# Crystals of space group P6_422: density, band gap and maximum zone-centre phonon frequency without LO shift

The table lists density, band gap and maximum zone-centre phonon frequency without LO shift for 9 crystals of space group P6_422. All values were calculated with PBE in VASP.

```
crystal  density (g/cm³)  band gap (eV)  max. phonon at Γ, no LO shift (cm⁻¹)
HgTe                8.28          0.000                                   134
CdTe                6.16          0.000                                   153
ZnTe                6.01          0.270                                   184
ZnSe                5.61          0.487                                   218
MgTe                4.14          1.619                                   286
ZnS                 4.43          1.407                                   316
WSi2                9.75          0.000                                   408
ZnO                 6.08          0.270                                   536
SiO2                2.37          5.538                                  1163
```

As a rule, the entries with a higher density are those with a smaller band gap.